### Band gaps: results for crystals of four elements

Below are 11 crystals of four elements with their band gaps. We computed them with HSE06@PBE, using GPAW 26.7.0. The structures were relaxed beforehand with PBEsol. Unlike the other columns, the mean atomic mass follows directly from the formula.

| crystal | structure | band gap (eV) | mean atomic mass (u) |
|---|---|---|---|
| NaZn2TlF6 | Pmm2 | 5.1 | 47.21 |
| Na2In2SeS3 | Cm | 2.3 | 56.35 |
| ZrSi2GeO8 | Pm | 3.5 | 29.00 |
| GaBSbP | P3m1 | 1.3 | 58.32 |
| Sr2TaBiO6 | C2/m | 3.5 | 66.12 |
| Ca2Mg2OF6 | Pmmn | 6.5 | 23.52 |
| KLaSn2O6 | I-42m | 3.4 | 51.14 |
| Ba2TaGaO6 | P4/mmm | 3.1 | 62.13 |
| Cd3Br3ClF2 | Fmm2 | 3.2 | 72.27 |
| LaAl2BiO6 | I-42m | 3.9 | 49.78 |
| KH2Cl3O | Pc | 4.3 | 23.35 |

Of all crystals here, Ca2Mg2OF6 has the largest band gap (6.5 eV) and GaBSbP the smallest band gap (1.3 eV). In most cases, the crystal with the higher mean atomic mass has the smaller band gap.

Not all crystals follow this. Sr2TaBiO6 has a higher mean atomic mass than Na2In2SeS3, 66.12 u against 56.35 u. Its band gap, 3.5 eV, is still larger than the 2.3 eV of Na2In2SeS3. Ca2Mg2OF6 and KH2Cl3O have nearly the same mean atomic mass (23.52 u and 23.35 u). Their band gap differs clearly: 6.5 eV against 4.3 eV. Crystals that contain fluorine (3 of them) average 4.9 eV in band gap, the rest 3.2 eV.